Density, minimum optical phonon frequency and band gap of crystals that contain calcium

VASP was used to calculate the density, minimum optical phonon frequency and band gap of 10 crystals that contain calcium with r2SCAN, and the results were entered in the table. The column of mean atomic masses was obtained from the formulas, not from the calculations.

<table>
<tr><th>crystal</th><th>structure</th><th>density (g/cm³)</th><th>mean atomic mass (u)</th><th>min. optical phonon at Γ (cm⁻¹)</th><th>band gap (eV)</th></tr>
<tr><td>SrCaAsCl</td><td>Pmmm</td><td>3.463</td><td>59.5</td><td>50.4</td><td>0.46</td></tr>
<tr><td>Ca5Se4S</td><td>Immm</td><td>3.552</td><td>54.8</td><td>82.8</td><td>2.54</td></tr>
<tr><td>Ca2Si</td><td>Pnma</td><td>2.168</td><td>36.1</td><td>93.3</td><td>0.54</td></tr>
<tr><td>CaClF</td><td>P4/nmm</td><td>3.048</td><td>31.5</td><td>147.1</td><td>6.30</td></tr>
<tr><td>CaCd2P2</td><td>P-3m1</td><td>4.832</td><td>65.4</td><td>77.2</td><td>1.33</td></tr>
<tr><td>Ca3Ag3SbP2</td><td>P-6</td><td>5.352</td><td>69.7</td><td>60.5</td><td>0.00</td></tr>
<tr><td>CaGaSiH</td><td>P3m1</td><td>3.381</td><td>34.7</td><td>153.7</td><td>0.50</td></tr>
<tr><td>CaTlF3</td><td>cubic perovskite</td><td>5.674</td><td>60.3</td><td>-51.6</td><td>4.94</td></tr>
<tr><td>CaPd2As2</td><td>I4/mmm</td><td>7.053</td><td>80.6</td><td>46.0</td><td>0.00</td></tr>
<tr><td>CaIn3</td><td>Cu3Au type</td><td>6.189</td><td>96.1</td><td>75.4</td><td>0.00</td></tr>
</table>

No crystal in the table exceeded CaPd2As2 in density, which came to 7.053 g/cm³, and none fell below Ca2Si, at 2.168 g/cm³. The crystals with the higher mean atomic mass generally also had the higher density. An exception was SrCaAsCl: its mean atomic mass of 59.5 u was higher than the 54.8 u of Ca5Se4S, yet its density, 3.463 g/cm³, was lower than that of Ca5Se4S, 3.552 g/cm³. With a mean atomic mass of 59.5 u, SrCaAsCl was close to CaTlF3 (60.3 u), but its density of 3.463 g/cm³ differed clearly from the 5.674 g/cm³ of CaTlF3.

The phonon frequencies in the table were recorded with imaginary values shown as negative ones. Any such value indicated that the structure was unstable in this form.